The mean nearest-neighbour distance and density reported here for 11 crystals that contain palladium are calculated values. They were obtained with LAMMPS 22 Jul 2025, using EAM.

<table>
<tr><th>crystal</th><th>mean nearest-neighbour distance (Å)</th><th>density (g/cm³)</th></tr>
<tr><td>TiCo2Pd (P4mm)</td><td>2.5398</td><td>8.2</td></tr>
<tr><td>AgAuPd2 (Pmm2)</td><td>2.7911</td><td>13.6</td></tr>
<tr><td>Ni9PdPt2 (P4/mmm)</td><td>2.5305</td><td>12.2</td></tr>
<tr><td>Fe3Co8Pd (P2/m)</td><td>2.5065</td><td>8.9</td></tr>
<tr><td>Fe7Pd (Im-3m)</td><td>2.5003</td><td>8.6</td></tr>
<tr><td>Fe2Pd (P-3m1)</td><td>2.5709</td><td>9.4</td></tr>
<tr><td>TiFePd6 (P4/mmm)</td><td>2.7167</td><td>10.4</td></tr>
<tr><td>AuPd (Imm2)</td><td>2.8029</td><td>15.9</td></tr>
<tr><td>CuAgPd2 (Heusler)</td><td>2.6838</td><td>10.7</td></tr>
<tr><td>Pd7PtMo4 (C2)</td><td>2.7699</td><td>11.7</td></tr>
<tr><td>Ni3Pd (Fm-3m)</td><td>2.5241</td><td>9.5</td></tr>
</table>

The highest density in the table is found for AuPd, at 15.9 g/cm³, and the lowest for TiCo2Pd, at 8.2 g/cm³. The densities and mean nearest-neighbour distances in the table are broadly correlated: crystals with a higher density mostly show a larger mean nearest-neighbour distance. An exception to this trend is Ni9PdPt2: its density is higher than that of TiFePd6 (12.2 g/cm³ vs 10.4 g/cm³), yet its mean nearest-neighbour distance is smaller (2.5305 Å vs 2.7167 Å). Averaged over the 4 crystals that contain iron, the density is 9.3 g/cm³. For the other crystals, the average is 11.7 g/cm³.